## Band gap and mean nearest-neighbour distance for a set of films with (11-20) faces that contain selenium

The table below lists the band gap and mean nearest-neighbour distance of 6 films with (11-20) faces that contain selenium, all of which were calculated with PBEsol in the unnamed code.

```
crystal,crystal structure,film,band gap (eV),mean nearest-neighbour distance (Å)
TiSe(11-20),–,"8 Å, Se at the surface",0.0,2.4876
Pb5Te3Se2(11-20),R-3m,6.7 Å,0.0,2.9195
Mn2TeSe(11-20),R3m,4.2 Å,0.0,2.5005
TiSnSe(11-20),P3m1,5.0 Å,0.0,2.5661
ZnInAsSe(11-20),R3m,8.3 Å,1.3,2.4682
InCuSe2(11-20),R3m,4.1 Å,1.3,2.4191
```

The mean nearest-neighbour distance ranges from 2.4191 Å for InCuSe2(11-20) up to 2.9195 Å for Pb5Te3Se2(11-20). Looking across the table, the band gap and the mean nearest-neighbour distance mostly move in opposite directions, so that a larger band gap usually comes with a smaller mean nearest-neighbour distance.